### Results for crystals that contain zirconium: minimum direct gap, mean nearest-neighbour distance and effective hole mass

This memo collects calculated minimum direct gap, mean nearest-neighbour distance and effective hole mass for 14 crystals that contain zirconium. The calculations were run with PBE in VASP 6.6.1. No calculation was needed for the mean atomic mass, since it follows from the formula.

```
crystal,structure,minimum direct gap (eV),mean nearest-neighbour distance (Å),mean atomic mass (u),hole mass (mₑ)
Zr2Pt2SiGe,R3m,1.59,2.65,112.2,0.428
Zr3HfS8,Amm2,0.95,2.55,59.1,0.385
Zr3HfS8,I-42m,1.15,2.52,59.1,0.471
LaZrAlPbO6,F-43m,3.16,2.11,56.0,0.907
Zr2HfO6,P-3m1,3.69,2.20,50.8,0.717
ZrAl2PbO6,Imm2,3.19,1.98,44.8,1.273
SrLiLaZr3O9,P3m1,3.45,2.11,43.4,1.614
LiScZrHfO6,I-4,3.14,2.14,41.8,1.269
ZrGeO4,Cmmm,1.30,1.96,38.0,1.769
Zr2SiGeO8,Cmm2,2.47,1.89,34.3,2.169
Zr2SiGeO8,I-4m2,4.71,1.78,34.3,2.801
Mg4Zr2SiSnN8,P1,2.64,1.98,33.7,2.259
ZrSiGe2O8,Pmmm,1.24,1.88,32.7,1.929
CaZrAl2O6,I-42m,2.75,1.97,28.1,1.045
```

The largest mean nearest-neighbour distance in the table belongs to Zr2Pt2SiGe (2.65 Å), and the smallest belongs to Zr2SiGeO8 (I-4m2) (1.78 Å). The mean nearest-neighbour distance and the effective hole mass mostly move in opposite directions. A crystal with a larger mean nearest-neighbour distance usually has a smaller effective hole mass. Compare SrLiLaZr3O9 and CaZrAl2O6: the mean nearest-neighbour distance is larger for SrLiLaZr3O9 (2.11 Å as opposed to 1.97 Å), yet the effective hole mass of SrLiLaZr3O9 is larger, at 1.614 mₑ against 1.045 mₑ. Another exception is Mg4Zr2SiSnN8 compared with ZrGeO4. The mean nearest-neighbour distance of Mg4Zr2SiSnN8 is larger, at 1.98 Å versus 1.96 Å, but its effective hole mass (2.259 mₑ) is larger than that of ZrGeO4 (1.769 mₑ). Two crystals with nearly equal mean nearest-neighbour distance are Mg4Zr2SiSnN8 (1.98 Å) and CaZrAl2O6 (1.97 Å). Their effective hole mass still differs clearly: 2.259 mₑ for Mg4Zr2SiSnN8, 1.045 mₑ for CaZrAl2O6. Calculations of this kind do not show whether all of these crystals can be made, and some of them exist only on paper.